### Crystals that contain germanium: Debye temperature, effective hole mass and longitudinal speed of sound

Given: the Debye temperature, effective hole mass and longitudinal speed of sound of 19 crystals that contain germanium, as calculated with PBE in the unnamed plane-wave code.

| crystal | elastic Debye temperature (K) | hole mass (mₑ) | longitudinal speed of sound (km/s) |
|---|---|---|---|
| GePb4Te2Se3 (Cm) | 126.8 | 0.21 | 2.478 |
| GeSnTeSe (R3m) | 205.1 | 0.17 | 3.209 |
| Zn2Ge2AsP3 (C2) | 386.8 | 0.15 | 5.497 |
| ZnCdGe2O6 (R3) | 393.6 | 2.25 | 4.988 |
| MgGeSn2O6 (R3) | 403.3 | 1.99 | 5.621 |
| ZrHfTiGeO8 (I-4) | 432.0 | 2.14 | 6.423 |
| Zr2GeSnO8 (I-42m) | 468.5 | 2.21 | 6.569 |
| Hf2SiGeO8 (I-4) | 526.4 | 1.50 | 6.612 |
| Zn4SiGe3N8 (P1) | 551.7 | 1.17 | 6.938 |
| Si4GePbN8 (Pm) | 553.5 | 1.56 | 7.125 |
| ZrHfSiGeO8 (Pmmm) | 598.6 | 2.71 | 7.371 |
| Zr3GeO8 (P2/m) | 605.0 | 1.90 | 7.756 |
| Zr2SiGeO8 (I-4) | 609.3 | 1.59 | 7.740 |
| HfSiGeSnO8 (Cmm2) | 615.3 | 1.64 | 7.338 |
| SiGeSn2O8 (P2/m) | 639.0 | 1.46 | 7.598 |
| Si4GeSnN8 (Pm) | 654.5 | 1.23 | 8.570 |
| SiGe3O8 (P2/m) | 781.9 | 1.33 | 8.502 |
| GeSnC6 (P-42m) | 834.9 | 0.42 | 8.788 |
| Si5GeC4 (I-4) | 891.8 | 0.64 | 9.978 |

At 2.71 mₑ, the effective hole mass of ZrHfSiGeO8 is the largest. At 0.15 mₑ, that of Zn2Ge2AsP3 is the smallest. Sorting by longitudinal speed of sound does not sort the crystals by effective hole mass in any clear way. Those that contain oxygen, 11 in all, average 1.88 mₑ in effective hole mass. The remaining crystals average 0.69 mₑ.